This table holds calculated band gap and formation energy for 10 crystals that contain lithium. The calculations used HSE06 as implemented in VASP 6.6.1.

| crystal | structure | band gap (eV) | formation energy (eV/atom) |
|---|---|---|---|
| Li2CO3 | P6_3/mmc | 5.8 | -1.8290 |
| KLi7O4 | P-43m | 5.7 | -1.5734 |
| LiScO2 | R-3m | 5.3 | -3.0170 |
| NaLiCO3 | P6_3/mmc | 4.8 | -1.7386 |
| K5Li3O4 | P-43m | 3.5 | -0.9985 |
| BaLiCuO2 | P-4m2 | 3.4 | -1.7402 |
| LiBS2 | I-42d | 3.4 | -0.8806 |
| K7LiO4 | P-43m | 3.2 | -0.9914 |
| LiScRhSb | F-43m | 1.2 | -1.0700 |
| Li9BiSb2 | Immm | 1.1 | -0.6947 |

A larger band gap mostly goes with a lower formation energy in this table. Compare LiBS2 and LiScRhSb: band gap 3.4 eV against 1.2 eV, formation energy -0.8806 eV/atom against -1.0700 eV/atom. Despite the larger band gap, LiBS2 has the higher formation energy. Of all entries, Li2CO3 shows the largest band gap (5.8 eV) and Li9BiSb2 the smallest band gap (1.1 eV). The mean band gap is 4.5 eV among the 7 crystals that contain oxygen and 1.9 eV among the others. Whether each crystal can actually be made is not settled by these calculations. Some are known only on paper.